# Point defects in crystals that contain zirconium, outward shift of the neighbours and density of states near the Fermi level

I calculated the outward shift of the neighbours and density of states near the Fermi level of 15 point defects in crystals that contain zirconium with PBE in VASP 6.6.1, and the table below lists the results.

```
crystal     crystal structure                                                                defect  mean outward shift of neighbours (Å)  DOS within 0.4 eV of the Fermi level (states/eV per atom)
CaZrIn3Sn3               P4mm                                          Ca vacancy, cell of 31 atoms                                 −0.10                                                        0.5
ZrW2                 I4_1/amd  W vacancy, −2.4% biaxial strain in the (001) plane, cell of 23 atoms                                 −0.08                                                        0.7
ZrTiCrN3                 P3m1                                   Ti-on-Zr antisite, cell of 24 atoms                                 −0.06                                                        0.4
Zr3NbC4                  R-3m                     Nb-on-Zr antisite (site 2 of 2), cell of 32 atoms                                 −0.05                                                        0.3
ZrTi3Si8                 C222                            Si vacancy (site 1 of 3), cell of 23 atoms                                 −0.02                                                        0.5
Zr3CN2                  P-3m1                                     N-on-C antisite, cell of 24 atoms                                  0.01                                                        0.3
ZrHf4C5                  R-3m                     Zr-on-Hf antisite (site 2 of 2), cell of 30 atoms                                  0.01                                                        0.1
ZrTaC2                 P4/mmm                                          Zr vacancy, cell of 31 atoms                                  0.03                                                        0.3
ZrTiC2                   R-3m                                          Zr vacancy, cell of 27 atoms                                  0.07                                                        0.3
ZrNbFe4                 F-43m                                   Zr-on-Fe antisite, cell of 24 atoms                                  0.09                                                        1.2
ZrTa4C5                  C2/m                            C vacancy (next to 6 Ta), cell of 29 atoms                                  0.09                                                        0.3
ZrTaAlC                 P-3m1                                          Zr vacancy, cell of 31 atoms                                  0.10                                                        0.5
ZrC                 rock salt                                          Zr vacancy, cell of 31 atoms                                  0.11                                                        0.3
ZrHfN2                  P-6m2                                          Hf vacancy, cell of 35 atoms                                  0.11                                                        0.3
Zr2Ni                  I4/mcm                                   Zr-on-Ni antisite, cell of 24 atoms                                  0.12                                                        1.2
```

The largest outward shift of the neighbours here belongs to the Zr-on-Ni antisite in Zr2Ni, at 0.12 Å. At the other end is the Ca vacancy in CaZrIn3Sn3, with −0.10 Å. In this set the outward shift of the neighbours does not follow the density of states near the Fermi level in any clear way.